For 12 crystals of four elements, effective hole masses were calculated with PBE using SIESTA 5.4.2 and are tabulated below. Geometries come from a prior relaxation with r2SCAN. The mean atomic mass column comes from the formula alone.

| crystal | structure | mean atomic mass (u) | hole mass (mₑ) |
|---|---|---|---|
| NaLaZr2O6 | Pmma | 44 | 1.838 |
| Cs2ZnPbBr6 | P4/mmm | 102 | 0.219 |
| KScHf2O6 | P4/mmm | 54 | 1.230 |
| NaScHf2O6 | Amm2 | 52 | 1.764 |
| Ti3SnPb2O9 | P-3m1 | 55 | 0.423 |
| Al4GaSb4As | Cm | 74 | 0.279 |
| Mg2SiSnO6 | R3 | 29 | 2.093 |
| CsCa4AsO3 | P-6m2 | 46 | 2.002 |
| MnGaS2I | P2/m | 63 | 0.416 |
| Mg3Zn3SeS5 | P3m1 | 42 | 0.461 |
| La2Ag2Si3O10 | I4/mmm | 43 | 1.957 |
| Ba3Si6N2O12 | P-3 | 35 | 1.880 |

At 2.093 mₑ, the effective hole mass of Mg2SiSnO6 is the largest effective hole mass in the table. At 0.219 mₑ, that of Cs2ZnPbBr6 is the smallest effective hole mass. A larger effective hole mass tends to go with a lower mean atomic mass, with some exceptions. Compared with Mg3Zn3SeS5, CsCa4AsO3 has the larger effective hole mass (2.002 mₑ against 0.461 mₑ), yet its mean atomic mass of 46 u is higher than the 42 u of Mg3Zn3SeS5.